### Crystals that contain bismuth: minimum direct gaps

For 21 crystals that contain bismuth, the minimum direct gaps given below were calculated with PBE, using GPAW. The crystal structures were relaxed beforehand with PBEsol, a different method from the one used for these values. The mean atomic mass is not a result of the calculations. It follows from the chemical formula.

```
crystal	structure	mean atomic mass (u)	minimum direct gap (eV)
K2CuBiI6	Fm-3m	111.21	1.14
NaBiTeSe	P3m1	109.64	0.82
K2LiBiI6	Fm-3m	105.55	2.30
K4AgAuBiSb	Cm	99.00	1.23
AlBiSe3	R3c	94.58	1.18
ScPb2BiO6	Fm-3m	76.43	2.11
AlGaBi2O6	R3	61.07	3.17
NbBiO4	Cmmm	60.98	1.34
ScBiO3	P4mm	60.39	2.34
Sr2NbBiO6	I4/m	57.31	2.11
BiVO4	P4/nbm	53.99	1.33
LaAl2BiO6	Fm-3m	49.78	2.27
K2NbBiO6	Fm-3m	47.61	0.63
Si2Bi3PO14	P1	46.90	0.74
TaV2BiO10	P4	46.56	1.14
Na2NbBiO6	R3	44.39	1.64
Na2NbBiO6	R-3	44.39	1.64
Li2BiSbO6	R3	44.06	1.99
LiNbAlBiO6	Pm	43.18	2.90
LiTi2BiO6	R3	40.76	2.84
ScBiH6	Fm-3m	32.50	1.82
```

- The values show no systematic dependence of the minimum direct gap on the mean atomic mass.
- The minimum direct gap is largest for AlGaBi2O6, at 3.17 eV, and smallest for K2NbBiO6, at 0.63 eV.
- Although their mean atomic mass is almost equal, 61.07 u for AlGaBi2O6 and 60.98 u for NbBiO4, the two differ clearly in minimum direct gap: 3.17 eV against 1.34 eV.
- Averaged over the 4 crystals that contain lithium, the minimum direct gap is 2.51 eV. Over the other crystals it is 1.57 eV.